Computed maximum atomic spin moment and band gap on the k-point mesh of crystals of space group Cc that contain oxygen

Calculations with r2SCAN in VASP 6.6.1 supply the maximum atomic spin moment and band gap on the k-point mesh of 8 crystals of space group Cc that contain oxygen, and the table collects the results. It should be kept in mind that the geometries come from a prior relaxation with PBE+U. A gap below 0.1 eV counts as zero.

```
crystal,max. spin moment of an atom (μB),gap on the k-point mesh (eV)
Na4CoO3,2.5,1.2
Ca2CrCoO5,2.9,0.5
MnCr4O7,4.4,0.5
ZnCrCd3O6,2.1,0.4
SrV2GeO6,2.0,0.3
V3CdPbO9,1.0,0.6
VAs3O9,1.8,1.2
Li2Fe3SbO8,4.1,1.1
```

Comparing the maximum atomic spin moment with the band gap on the k-point mesh across the table, we find no consistent pattern connecting them. The 3 crystals that contain vanadium have a mean maximum atomic spin moment of 1.6 μB, compared with 3.2 μB for the remaining ones. The two ends of the table in maximum atomic spin moment are MnCr4O7, with 4.4 μB, and V3CdPbO9, with 1.0 μB, the former having the largest maximum atomic spin moment and the latter the smallest maximum atomic spin moment.